This table gives the density of states near the Fermi level and volume per atom for 9 crystals of space group I-4m2. The values come from calculations with r2SCAN, done in the unnamed code. The mean atomic mass is not a result of the calculations. It follows from the formula.

| crystal | DOS within 0.2 eV of the Fermi level (states/eV per atom) | mean atomic mass (u) | volume per atom (Å³) |
|---|---|---|---|
| VWO4 | 0.351 | 49.80 | 10.3 |
| TiWO4 | 0.306 | 49.28 | 10.9 |
| Zr2TiMoN4 | 0.552 | 47.79 | 11.0 |
| NbWO4 | 0.231 | 56.79 | 11.2 |
| TaWO4 | 0.220 | 71.46 | 11.2 |
| RuWN | 0.724 | 99.64 | 11.8 |
| InNiAu2 | 0.449 | 141.86 | 16.4 |
| SiGe | 0.342 | 50.36 | 16.9 |
| SrZnAu5 | 0.353 | 162.55 | 19.6 |

For these crystals, the volume per atom and the density of states near the Fermi level appear unrelated. The density of states near the Fermi level ranges from 0.220 states/eV per atom for TaWO4 to 0.724 states/eV per atom for RuWN.